This table holds the calculated density of states near the Fermi level and net spin moment per atom of 12 crystals that contain ruthenium. The calculations were done in SIESTA 5.4.2 at the LDA level. Unlike the other columns, the mean atomic mass is simply worked out from the formula.

```
crystal            structure  DOS within 0.2 eV of the Fermi level (states/eV per atom)  mean atomic mass (u)  net moment per atom (μB)
CoRuSb2O6               P4mm                                                       0.50                  50.0                       0.0
CoRu3Si3Ge                Pm                                                       0.61                  64.9                       0.0
AgRu3             Cu3Au type                                                       2.03                 102.8                       0.0
CoRu                    R-3m                                                       1.34                  80.0                       0.0
CoNiRu2                 P3m1                                                       1.23                  79.9                       0.4
TaAlCoRu                Pmmm                                                       0.80                  92.0                       0.1
CaZrRu2O6                R32                                                       0.75                  42.9                       0.0
MnAlRu2              Heusler                                                       0.29                  71.0                       0.5
Sr2RuSnO6               I4/m                                                       0.49                  49.1                       0.2
RuBiO3      cubic perovskite                                                       0.81                  71.6                       0.1
Ba2TiRuO6               Pmm2                                                       0.38                  52.0                       0.0
Co2Ru                   Amm2                                                       1.35                  73.0                       0.4
```

Looking at the density of states near the Fermi level column, the values range from 0.29 states/eV per atom for MnAlRu2 up to 2.03 states/eV per atom for AgRu3. Crystals with a higher mean atomic mass mostly have a higher density of states near the Fermi level as well. An exception: MnAlRu2 has a mean atomic mass of 71.0 u and CaZrRu2O6 one of 42.9 u, so the mean atomic mass of MnAlRu2 is higher. Even so, the density of states near the Fermi level of MnAlRu2 (0.29 states/eV per atom) is lower than that of CaZrRu2O6 (0.75 states/eV per atom). Averaged over the 5 crystals that contain oxygen, the density of states near the Fermi level is 0.59 states/eV per atom. For the remaining crystals the mean is 1.09 states/eV per atom.

A calculation of this kind doesn't tell us whether a crystal can be made. Some of the crystals listed here exist only on paper.